We consider 9 crystals that contain tellurium. Their band gaps were calculated at the MS2 level with GPAW and are listed in the table. Relaxation of the crystal structures had been carried out earlier, with PBE. Only the mean atomic mass is not a computed quantity here, as it is determined by the formula.

| crystal | structure | mean atomic mass (u) | band gap (eV) |
|---|---|---|---|
| LiAlTe2 | I-42d | 72.3 | 2.8 |
| LiGaTe2 | I-42d | 83.0 | 2.0 |
| LiInTe2 | I-42d | 94.2 | 1.8 |
| ZnCd3Te3Se | R3m | 108.0 | 0.8 |
| GaCuTe2 | I-42d | 97.1 | 0.4 |
| LaTe | rock salt | 133.3 | 0.0 |
| SnPb3Te2S2 | P4/mmm | 132.5 | 0.0 |
| GaAuTeS | R3m | 106.6 | 0.0 |
| FeTe | NiAs type | 91.7 | 0.0 |

In the series LiAlTe2 2.8 eV, LiGaTe2 2.0 eV, LiInTe2 1.8 eV, only one element changes, moving down a group of the periodic table, and the band gap falls at each step. The mean atomic mass and the band gap broadly move in opposite directions: a higher mean atomic mass usually goes with a smaller band gap. ZnCd3Te3Se runs against this trend. Its mean atomic mass is higher than that of FeTe (108.0 u against 91.7 u), yet its band gap is larger (0.8 eV against 0.0 eV). A mean band gap of 2.2 eV is found for the 3 crystals that contain lithium, compared with 0.2 eV for the rest.